Using VASP and rSCAN, we determined the density and effective hole mass of 10 crystals that contain lanthanum. The table summarizes these results.

| crystal | density (g/cm³) | hole mass (mₑ) |
|---|---|---|
| Ba2LaSbO6 (R-3) | 6.5 | 7.38 |
| LaBiTe2F2 (P3m1) | 6.5 | 0.98 |
| KLaS2 (R-3m) | 3.5 | 0.83 |
| LaYO3 (P3m1) | 6.1 | 1.21 |
| LaScO3 (P3m1) | 5.6 | 1.98 |
| LaTeF (P6_3mc) | 5.6 | 0.90 |
| LaAlO3 (P3m1) | 5.3 | 1.17 |
| La2SO2 (P-3m1) | 5.8 | 1.57 |
| NaLaTi2S6 (Amm2) | 3.4 | 0.59 |
| KLaTe2 (R-3m) | 4.6 | 0.52 |

Averaged over the 3 crystals that contain sulfur, the density was 4.2 g/cm³. The remaining crystals averaged 5.7 g/cm³. Crystals with a larger effective hole mass mostly showed a higher density as well. Against this tendency, the effective hole mass of LaScO3 (1.98 mₑ) exceeded that of LaBiTe2F2 (0.98 mₑ), while the density of LaScO3, at 5.6 g/cm³, was lower than that of LaBiTe2F2, at 6.5 g/cm³.